## Transverse speed of sound and formation energy in crystals that contain bromine

Below are transverse speed of sound and formation energy for 16 crystals that contain bromine. The values come from PBEsol calculations run in Quantum ESPRESSO 7.5.

```
crystal	structure	transverse speed of sound (km/s)	formation energy (eV/atom)
Ba2LiBrO6	Fm-3m	2.9	-1.53
KBa2BrO6	Fm-3m	2.7	-1.45
Ca3AsBr3	Pm-3m	2.6	-1.90
K4H3Br	Pm-3m	2.3	-0.57
LiBr	NiAs type	2.2	-1.67
NaLiBr2	P4/mmm	2.1	-1.65
K2IBrO6	R3m	2.0	-0.88
Na3LiBr4	Pm-3m	2.0	-1.66
KBr	rock salt	1.7	-1.86
CsRbBr2O6	R3m	1.6	-0.72
Rb2BrCl	P4/mmm	1.5	-1.89
K2IBr	P4/mmm	1.5	-1.73
CsBr	CsCl type	1.4	-1.91
CsPbBr3	cubic perovskite	1.4	-1.42
Cs2IBr	Heusler	1.2	-1.80
K2PtI2Br2	Cmmm	1.2	-1.15
```

In this table, transverse speed of sound and formation energy show no clear relation. K4H3Br has the highest formation energy in the table, -0.57 eV/atom. CsBr has the lowest, -1.91 eV/atom. Mean formation energy: -1.15 eV/atom for the 4 crystals that contain oxygen, -1.60 eV/atom for the others.